The effective hole masses shown in the table for 8 crystals that contain arsenic are not measured but computed, using r2SCAN as implemented in GPAW. While the other values are calculated, the mean atomic mass simply follows from the chemical formula of each crystal.

| crystal | structure | mean atomic mass (u) | hole mass (mₑ) |
|---|---|---|---|
| BaSrCd4As4 | P-3m1 | 97.4 | 0.13 |
| ZnBeSn2As4 | I-4 | 76.4 | 0.13 |
| Al3Sb2As | Cc | 66.6 | 0.23 |
| LiGa3As2Se2 | P-4m2 | 65.5 | 0.29 |
| Al4In2SbAs3P2 | Cm | 62.2 | 0.24 |
| Al6Sb3As2P | Pm | 59.0 | 0.24 |
| Al3InAs2P2 | Pmm2 | 50.9 | 0.29 |
| Li3As | P6_3/mmc | 23.9 | 0.53 |

If we order the crystals by effective hole mass, we see that those with a larger effective hole mass mostly have a lower mean atomic mass, though not in every case. A counterexample is provided by LiGa3As2Se2, whose effective hole mass of 0.29 mₑ is larger than the 0.24 mₑ of Al6Sb3As2P, while its mean atomic mass (65.5 u) is nevertheless higher than the 59.0 u of Al6Sb3As2P.